### Calculated Fermi velocity and maximum atomic spin moment for crystals that contain cobalt

We have now calculated the Fermi velocity and maximum atomic spin moment for 11 crystals that contain cobalt, using r2SCAN in VASP 6.6.1, and the results are collected in the table. All geometries come from an earlier relaxation with PBE.

```
crystal     structure  mean Fermi velocity (×10⁵ m/s)  max. spin moment of an atom (μB)
CoNiSi   half-Heusler                            2.65                               1.7
MnFe2Co          P4mm                            2.79                               3.1
FeCoNi2          Pmm2                            2.97                               3.0
AlCo3      Cu3Au type                            3.16                               1.6
Co2CuRu            Cm                            3.21                               2.0
Co2NiRh          Pmm2                            3.25                               2.0
Fe2CoPd          P2/m                            3.37                               3.0
Fe2CoNi          P2/m                            3.65                               2.9
MnFeCo2          P4mm                            3.67                               3.3
Al2CoCu         P-6m2                            4.44                               0.9
CoAg          WC type                            5.66                               2.0
```

Of the crystals in the table, MnFeCo2 has the largest maximum atomic spin moment, at 3.3 μB, and Al2CoCu the smallest, at 0.9 μB. Put side by side, the Fermi velocity and maximum atomic spin moment values show no clear pattern. If we take only the 5 crystals that contain iron, their mean maximum atomic spin moment is 3.1 μB, while the rest of the table averages 1.7 μB.